For 14 crystals that contain selenium, we calculated mean nearest-neighbour distance, effective hole mass and band gap with PBE, using the unnamed plane-wave code. The results are given in the following table.

| crystal | mean nearest-neighbour distance (Å) | hole mass (mₑ) | band gap (eV) |
|---|---|---|---|
| CdSeO4 (Cmcm) | 1.7668 | 1.675 | 1.785 |
| Si3Se2O4 (C2) | 1.7756 | 1.356 | 2.509 |
| KNaH2Se2 (Pm) | 1.9826 | 0.782 | 2.281 |
| CaTi2PbSeO5 (Amm2) | 2.0410 | 0.580 | 1.164 |
| ZnBe3Te2SeS (Cm) | 2.2893 | 0.319 | 1.575 |
| GaCuSeS (I2_12_12_1) | 2.3495 | 0.169 | 0.324 |
| Zn6Be4Te6Se3S (Pm) | 2.4099 | 0.279 | 0.764 |
| Na3PSe2S2 (Fmm2) | 2.4114 | 0.818 | 1.596 |
| Zn7CdTeSe3S4 (Pm) | 2.4237 | 0.285 | 0.590 |
| Zn3CdHgSe5 (Imm2) | 2.5333 | 0.118 | 0.384 |
| MgZn3Cd2Hg2Se8 (Cm) | 2.5476 | 0.131 | 0.417 |
| MgCd2Se2S (I-4m2) | 2.5873 | 0.324 | 1.274 |
| Mg5Hg2Te6Se (Imm2) | 2.7651 | 0.494 | 1.090 |
| Sb2Te2Se (P2_1/m) | 2.8857 | 0.194 | 0.297 |

Among these crystals, Sb2Te2Se has the largest mean nearest-neighbour distance (2.8857 Å), while CdSeO4 has the smallest (1.7668 Å). There is a general tendency for the mean nearest-neighbour distance to be smaller in crystals whose band gap is larger. Not every pair follows the rule. For MgCd2Se2S the band gap is 1.274 eV and for GaCuSeS it is 0.324 eV, yet the mean nearest-neighbour distance of MgCd2Se2S (2.5873 Å) is larger than that of GaCuSeS (2.3495 Å). The comparison of Na3PSe2S2 with CaTi2PbSeO5 also runs against the tendency. Although the band gap of Na3PSe2S2 is larger (1.596 eV against 1.164 eV), its mean nearest-neighbour distance of 2.4114 Å is larger than the 2.0410 Å found for CaTi2PbSeO5.